Density and mean nearest-neighbour distance of crystals of space group Pmm2

Here we look at 16 crystals of space group Pmm2. Their density and mean nearest-neighbour distance were calculated with PET-OMat-S, using UPET 0.3.1, and are given in the table. We did not need any calculation for the mean atomic mass, because it comes straight from the formula.

```
crystal      density (g/cm³)  mean nearest-neighbour distance (Å)  mean atomic mass (u)
Mg3SbAs                  3.3                               2.7480                  53.9
PdPt3Mo2                16.0                               2.7461                 147.3
Co2Ni2AsP3               6.6                               2.3022                  50.4
ZrHfMo2Si4               7.3                               2.5813                  71.7
TiGeSnC                  5.3                               2.2200                  62.8
ZrNbSiGe                 6.7                               2.6755                  71.2
Hf2MoGeO8                8.4                               2.0237                  54.5
Si2Ge3Sn3                4.8                               2.5729                  78.8
Ti6Al7Co3                4.6                               2.6678                  40.8
Co6PdRu                  9.7                               2.4807                  70.1
Cr3Ga2W3                12.5                               2.4635                 105.9
Fe3Ni5                   8.6                               2.4806                  57.6
Ti2SnPb3O9               7.4                               2.0270                  65.3
MnFe2Ni7Pt2             11.1                               2.5149                  80.6
Na4ZnFe3As4              4.6                               2.6202                  52.0
V2SiSnH2                 6.1                               2.0826                  41.8
```

Mg3SbAs comes out with the largest mean nearest-neighbour distance in the table, 2.7480 Å, while Hf2MoGeO8 has the smallest, 2.0237 Å. The density and the mean nearest-neighbour distance do not seem to be connected in any clear way here. ZrHfMo2Si4 (7.3 g/cm³) and Ti2SnPb3O9 (7.4 g/cm³) hardly differ in density. Their mean nearest-neighbour distances, however, are 2.5813 Å and 2.0270 Å.

Calculations like these do not tell us whether all of these crystals can actually be made, and some of them exist only on paper.